For 9 crystals that contain cobalt, the density, transverse speed of sound, Young's modulus and heat capacity at 300 K listed in the table are results of calculations carried out with UPET 0.3.1 at the PET-OMAD-S level.

```json
[
  {"crystal": "NbCoSb (half-Heusler)", "density (g/cm³)": 8.8, "transverse speed of sound (km/s)": 2.31, "Young's modulus (GPa)": 128, "isobaric heat capacity at 300 K (J/(K·mol of atoms))": 24.2},
  {"crystal": "ZrCoAs (half-Heusler)", "density (g/cm³)": 7.7, "transverse speed of sound (km/s)": 3.21, "Young's modulus (GPa)": 203, "isobaric heat capacity at 300 K (J/(K·mol of atoms))": 23.2},
  {"crystal": "TiCoSb (half-Heusler)", "density (g/cm³)": 7.7, "transverse speed of sound (km/s)": 3.05, "Young's modulus (GPa)": 186, "isobaric heat capacity at 300 K (J/(K·mol of atoms))": 23.2},
  {"crystal": "CoSbS (P2_13)", "density (g/cm³)": 7.4, "transverse speed of sound (km/s)": 3.42, "Young's modulus (GPa)": 212, "isobaric heat capacity at 300 K (J/(K·mol of atoms))": 22.6},
  {"crystal": "Al4CoOs3 (Im-3m)", "density (g/cm³)": 11.8, "transverse speed of sound (km/s)": 3.09, "Young's modulus (GPa)": 289, "isobaric heat capacity at 300 K (J/(K·mol of atoms))": 22.3},
  {"crystal": "Al4Co3Ru (Im-3m)", "density (g/cm³)": 6.8, "transverse speed of sound (km/s)": 4.22, "Young's modulus (GPa)": 298, "isobaric heat capacity at 300 K (J/(K·mol of atoms))": 21.9},
  {"crystal": "YCo2Si2 (I4/mmm)", "density (g/cm³)": 6.2, "transverse speed of sound (km/s)": 4.02, "Young's modulus (GPa)": 244, "isobaric heat capacity at 300 K (J/(K·mol of atoms))": 21.8},
  {"crystal": "ScZrCo4Si4 (Cmmm)", "density (g/cm³)": 6.1, "transverse speed of sound (km/s)": 4.05, "Young's modulus (GPa)": 252, "isobaric heat capacity at 300 K (J/(K·mol of atoms))": 21.4},
  {"crystal": "Co3NiSi8 (Pm-3m)", "density (g/cm³)": 5.1, "transverse speed of sound (km/s)": 4.02, "Young's modulus (GPa)": 214, "isobaric heat capacity at 300 K (J/(K·mol of atoms))": 21.2}
]
```

Of the crystals in the table, Al4CoOs3 has the highest density, at 11.8 g/cm³, while Co3NiSi8 has the lowest, at 5.1 g/cm³. In most of these crystals a higher density is matched by a higher heat capacity at 300 K, although this holds as a tendency rather than a rule. One departure from the trend concerns Al4CoOs3 and ZrCoAs. Although the density of Al4CoOs3 is higher, at 11.8 g/cm³ compared with 7.7 g/cm³, its heat capacity at 300 K is lower, 22.3 J/(K·mol of atoms) against 23.2 J/(K·mol of atoms).